# Table of band gap, mean nearest-neighbour distance and lattice parameter b for crystals of space group Cm

All values in the table below are results of calculations with rSCAN in GPAW. They give the band gap, mean nearest-neighbour distance and lattice parameter b of 7 crystals of space group Cm.

```
crystal,band gap (eV),mean nearest-neighbour distance (Å),b (Å)
Cu6SeO5,0.0,1.878,2.93
ScAl2GaO6,4.5,1.816,3.05
LuAl2GaO6,4.0,1.829,3.12
Ga4P3N,0.0,2.180,3.71
Cu6SeS5,0.0,2.217,3.77
Al2AsP,1.8,2.392,3.94
Ga2AsP,1.5,2.394,3.94
```

A mean lattice parameter b of 3.03 Å is found for the 3 crystals that contain oxygen, and one of 3.84 Å for the rest. Crystals with a larger mean nearest-neighbour distance tend to have a larger lattice parameter b as well. An exception is Cu6SeO5 compared with ScAl2GaO6. Although Cu6SeO5 has the larger mean nearest-neighbour distance, 1.878 Å against 1.816 Å, its lattice parameter b of 2.93 Å is smaller than the 3.05 Å of ScAl2GaO6.